**Films that contain aluminium: band gap, mean nearest-neighbour distance and work function**

Listed here are 10 films that contain aluminium with their band gap, mean nearest-neighbour distance and work function, all calculated with PBE using Quantum ESPRESSO 7.5.

```
crystal         crystal structure                     film  band gap (eV)  mean nearest-neighbour distance (Å)  work function (eV)
Al3Pt2(10-10)               P-3m1                   11.0 Å            0.0                               2.4990                4.67
NbAlRu2(110)               P4/mmm                    4.4 Å            0.0                               2.5776                4.55
Al3Cu(11-20)                 R-3m                    4.3 Å            0.0                               2.6482                4.44
Al2CuAgAu(001)                  –   9 Å, Au at the surface            0.0                               2.5611                4.44
Al2CuAg2(001)                   –   9 Å, Ag at the surface            0.0                               2.6505                4.16
AlInBi2(11-20)               R-3m                    8.5 Å            0.0                               2.9611                4.15
TaAl2Ni(100)                I-4m2                    7.6 Å            0.0                               2.5358                4.13
AlAg(11-20)               WC type                   10.4 Å            0.0                               2.7199                4.08
TiAl(110)                       –  10 Å, Al at the surface            0.0                               2.7887                4.04
NbAl(11-20)               WC type                    7.3 Å            0.0                               2.7629                3.82
```

On the whole, a larger mean nearest-neighbour distance goes with a smaller work function. One departure from the tendency involves Al3Cu(11-20) and TaAl2Ni(100). Although Al3Cu(11-20) has the larger mean nearest-neighbour distance of the two, at 2.6482 Å against 2.5358 Å, its work function of 4.44 eV is larger than the 4.13 eV of TaAl2Ni(100). The largest mean nearest-neighbour distance in the table belongs to AlInBi2(11-20), at 2.9611 Å, and the smallest to Al3Pt2(10-10), at 2.4990 Å.